Volume per atom and formation energy in a set of crystals of four elements

Here are 8 crystals of four elements. For each one the table gives the volume per atom and formation energy. These are calculated values, from PBE runs in CP2K.

```
crystal     structure  volume per atom (Å³)  formation energy (eV/atom)
RbCd2AsTe       I-4m2                 38.98                      -0.351
GaIn4As4P       I-4m2                 28.05                      -0.259
YCu2PS2        I4/mmm                 20.90                      -0.575
Si5Ge3SnC3         Cm                 16.55                       0.349
ZrTaSi2Ge2         C2                 16.46                      -0.426
Ti2V2NiSi3         Pm                 13.96                      -0.520
Na3TaNb2O9       Amm2                 12.61                      -2.573
HfCrNO            R3m                 10.53                      -1.547
```

The formation energy ranges from -2.573 eV/atom for Na3TaNb2O9 to 0.349 eV/atom for Si5Ge3SnC3. Here formation energy and volume per atom mostly rise together. A higher formation energy usually comes with a larger volume per atom. Compare Si5Ge3SnC3 and RbCd2AsTe. Si5Ge3SnC3 has the higher formation energy, 0.349 eV/atom against -0.351 eV/atom. But its volume per atom, 16.55 Å³, is smaller than the 38.98 Å³ of RbCd2AsTe. 3 crystals in the table contain silicon. Their mean formation energy is -0.199 eV/atom. The rest average -1.061 eV/atom.

Whether each crystal can be made is not shown by these calculations. Some exist only on paper.